For 10 crystals of space group P312, we calculated the mean nearest-neighbour distance, density and band gap with PBE, running VASP. Here is what came out. The mean atomic mass needs no calculation, since the formula fixes it.

| crystal | mean nearest-neighbour distance (Å) | density (g/cm³) | mean atomic mass (u) | band gap (eV) |
|---|---|---|---|---|
| Al7Ir3WMo | 2.652 | 9.665 | 87 | 0.00 |
| CaNbAsO6 | 1.947 | 4.340 | 34 | 2.30 |
| Al7Rh3WMo | 2.643 | 7.206 | 65 | 0.00 |
| Al10WMo | 2.754 | 4.916 | 46 | 0.00 |
| TaAl7Rh3W | 2.668 | 7.819 | 72 | 0.00 |
| CrAl10W | 2.717 | 4.629 | 42 | 0.00 |
| LiNiBrO6 | 1.874 | 4.152 | 27 | 1.00 |
| SrNbAsO6 | 1.966 | 4.639 | 39 | 2.27 |
| BaNbAsO6 | 1.986 | 4.903 | 45 | 2.03 |
| TiAl10W | 2.775 | 4.374 | 42 | 0.00 |

Where the density is higher, the mean atomic mass is usually higher too. SrNbAsO6 and TiAl10W go against this. The density of SrNbAsO6 is higher (4.639 g/cm³ versus 4.374 g/cm³), but its mean atomic mass, 39 u, is lower than the 42 u of TiAl10W. The lower density of TiAl10W comes entirely from how much space its atoms need. Its volume per atom is 15.865 Å³, against 13.978 Å³ for SrNbAsO6, which outweighs the heavier atoms of TiAl10W. For the 3 crystals that contain molybdenum, the density comes to 7.262 g/cm³ on average, against 4.979 g/cm³ for the remaining ones. As is usual for PBE, expect slightly larger volumes than measured and therefore slightly lower densities.